Calculations with LDA in CP2K gave the band gap and mean nearest-neighbour distance for 7 single layers that contain carbon, which are tabulated below.

```
crystal  band gap (eV)  mean nearest-neighbour distance (Å)
InBCO             0.77                               1.8728
Si2SnC3           0.00                               1.8057
GaBCO             1.38                               1.7440
B2SeC             0.52                               1.7237
Si2CO2            2.75                               1.6983
AlBCO             1.25                               1.6888
C                 0.00                               1.4122
```

The band gap and the mean nearest-neighbour distance did not follow each other in any evident way.